Results on density of states near the Fermi level, change in volume per atom and distance to the site's neighbours for point defects in crystals that contain indium

The following table gives calculated values for 9 point defects in crystals that contain indium. The density of states near the Fermi level, change in volume per atom and distance to the site's neighbours were computed with PBE+D3(BJ), and all runs were performed with VASP.

| crystal | crystal structure | defect | DOS within 0.4 eV of the Fermi level (states/eV per atom) | change in volume (%) | mean distance to neighbours (Å) |
|---|---|---|---|---|---|
| Ga3InTe4 | P3m1 | 6.25% P | 0.09 | -2.700 | 2.3790 |
| VInP2Br2 | P-6m2 | 12.5% Si | 0.55 | -0.094 | 2.4552 |
| VInP2I2 | P-6m2 | Se-doped, cell of 24 atoms | 0.53 | -1.055 | 2.7008 |
| InAgI4 | P-3m1 | Te-doped, cell of 36 atoms | 0.70 | -0.582 | 2.9298 |
| In3Ag7 | P3m1 | 16.7% Sn | 0.32 | 0.381 | 3.0343 |
| NbInTe2Se2 | P2/m | 12.5% I | 0.40 | 2.618 | 3.0491 |
| InSbTe3 | R3m | 4.76% Br | 0.27 | 0.657 | 3.0619 |
| In2Sb2Te5Se | Cm | 20% Bi | 0.37 | 0.573 | 3.1043 |
| In2Te3 | R-3m | 4.76% Bi | 0.37 | -0.077 | 3.1423 |

A comparison of distance to the site's neighbours and density of states near the Fermi level across the table reveals no clear trend. At the upper end of the range, Te-doped InAgI4 reaches a density of states near the Fermi level of 0.70 states/eV per atom. At the lower end stands Ga3InTe4 with 6.25% P, with 0.09 states/eV per atom.